Density of states near the Fermi level, surface energy and mean nearest-neighbour distance for a set of films that contain germanium

This table holds the density of states near the Fermi level, surface energy and mean nearest-neighbour distance that I calculated for 10 films that contain germanium. The calculations were done with PBEsol in GPAW.

```
crystal         crystal structure    film  DOS within 0.2 eV of the Fermi level (states/eV per atom)  surface energy (J/m²)  mean nearest-neighbour distance (Å)
MgScGe2(010)                 Amm2   8.1 Å                                                        0.6                    1.2                                 2.65
RhGe(100)                    Pnma   8.5 Å                                                        0.7                    2.3                                 2.45
CoMoGe2(100)                 P2_1   4.8 Å                                                        1.0                    1.5                                 2.44
Pt2SiGe(010)               P2_1/m   7.3 Å                                                        0.4                    1.5                                 2.40
FeCo2Ge(110)              Heusler   8.0 Å                                                        0.6                    1.9                                 2.40
NiIrGe2(010)               P2_1/m   7.2 Å                                                        0.6                    1.8                                 2.36
NiGe(100)                    Pnma  13.3 Å                                                        0.5                    2.1                                 2.34
Si3Ge4C(11-20)               P3m1   9.4 Å                                                        0.2                    0.6                                 2.21
Si2GeC(11-20)                 R3m   5.3 Å                                                        0.5                    1.3                                 2.00
Ge5C3(010)                     Cm   8.4 Å                                                        0.2                    0.5                                 1.87
```

Of all the crystals, MgScGe2(010) has the largest mean nearest-neighbour distance, at 2.65 Å, and Ge5C3(010) has the smallest, at 1.87 Å. Sorting by mean nearest-neighbour distance shows a tendency: the crystals with a larger mean nearest-neighbour distance mostly have a higher density of states near the Fermi level. MgScGe2(010) and CoMoGe2(100) are an exception. MgScGe2(010) has the larger mean nearest-neighbour distance (2.65 Å against 2.44 Å). Yet its density of states near the Fermi level is lower, at 0.6 states/eV per atom against 1.0 states/eV per atom.